**Computed maximum atomic spin moment and density of states near the Fermi level for a set of zinc-doped crystals**

The table contains 9 zinc-doped crystals. For each crystal it shows the maximum atomic spin moment and density of states near the Fermi level, calculated with r2SCAN in the unnamed plane-wave code.

| crystal | crystal structure | defect | max. spin moment of an atom (μB) | DOS within 0.4 eV of the Fermi level (states/eV per atom) |
|---|---|---|---|---|
| Ni | fcc | Zn-doped, cell of 27 atoms | 0.773 | 1.2 |
| AlNi7 | Fm-3m | Zn-doped, cell of 32 atoms | 0.802 | 1.0 |
| Co2B | I4/mcm | Zn-doped, cell of 24 atoms | 1.521 | 0.7 |
| CoSi | CsCl type | Zn-doped, cell of 32 atoms | 0.924 | 0.5 |
| TiAu2 | I4/mmm | Zn-doped, cell of 27 atoms | 0.549 | 0.5 |
| GaFe3 | Cu3Au type | Zn-doped, cell of 32 atoms | 2.615 | 0.5 |
| AlFeCo2 | Heusler | Zn-doped, cell of 32 atoms | 2.941 | 0.5 |
| MnGaGe | P4/nmm | Zn-doped, cell of 24 atoms | 3.401 | 0.4 |
| MnB2 | P6/mmm | Zn-doped, cell of 24 atoms | 3.338 | 0.2 |

When the crystals are compared by maximum atomic spin moment, those with a larger maximum atomic spin moment mostly have a lower density of states near the Fermi level. Compare Zn-doped Co2B and Zn-doped TiAu2. Zn-doped Co2B has the larger maximum atomic spin moment, 1.521 μB against 0.549 μB. Its density of states near the Fermi level, however, is higher: 0.7 states/eV per atom against 0.5 states/eV per atom.